# Crystals that contain gallium: volume per atom, density of states near the Fermi level, formation energy and density

Using VASP at the PBE level, we obtained the volume per atom, density of states near the Fermi level, formation energy and density of 13 crystals that contain gallium, as listed below.

<table>
<tr><th>crystal</th><th>structure</th><th>volume per atom (Å³)</th><th>DOS within 0.2 eV of the Fermi level (states/eV per atom)</th><th>formation energy (eV/atom)</th><th>density (g/cm³)</th></tr>
<tr><td>Sr2GaAuO4</td><td>P4/mmm</td><td>15.23</td><td>0.15</td><td>-1.70</td><td>6.89</td></tr>
<tr><td>Ti6GaBSb</td><td>P-6</td><td>16.10</td><td>0.68</td><td>-0.50</td><td>5.61</td></tr>
<tr><td>GaCuS2</td><td>P3m1</td><td>19.49</td><td>0.15</td><td>-0.48</td><td>4.20</td></tr>
<tr><td>Al2GaAs2N</td><td>Imm2</td><td>18.72</td><td>0.03</td><td>-0.45</td><td>4.25</td></tr>
<tr><td>Zn3Ga2Pt3</td><td>Pm</td><td>15.21</td><td>0.33</td><td>-0.44</td><td>12.56</td></tr>
<tr><td>BaZrGa2Pb2</td><td>Amm2</td><td>29.14</td><td>0.55</td><td>-0.24</td><td>7.43</td></tr>
<tr><td>Ga3InSb2P2</td><td>R3m</td><td>26.79</td><td>0.04</td><td>-0.19</td><td>4.88</td></tr>
<tr><td>MnGa</td><td>P4/mmm</td><td>13.46</td><td>0.48</td><td>-0.14</td><td>7.69</td></tr>
<tr><td>GaIn4Sb4As</td><td>R3m</td><td>33.82</td><td>0.04</td><td>-0.13</td><td>5.36</td></tr>
<tr><td>V3Ga</td><td>P6_3/mmc</td><td>13.90</td><td>1.44</td><td>-0.09</td><td>6.65</td></tr>
<tr><td>GaCd4Ni5</td><td>P4/m</td><td>14.81</td><td>0.58</td><td>-0.06</td><td>9.11</td></tr>
<tr><td>GaAg2Sn</td><td>P-6m2</td><td>20.46</td><td>0.38</td><td>0.06</td><td>8.20</td></tr>
<tr><td>AlGa3Sb3N</td><td>P3m1</td><td>25.55</td><td>0.21</td><td>0.12</td><td>5.00</td></tr>
</table>

Within this set, the formation energy shows no evident dependence on the density. The formation energy ranges from -1.70 eV/atom for Sr2GaAuO4 to 0.12 eV/atom for AlGa3Sb3N.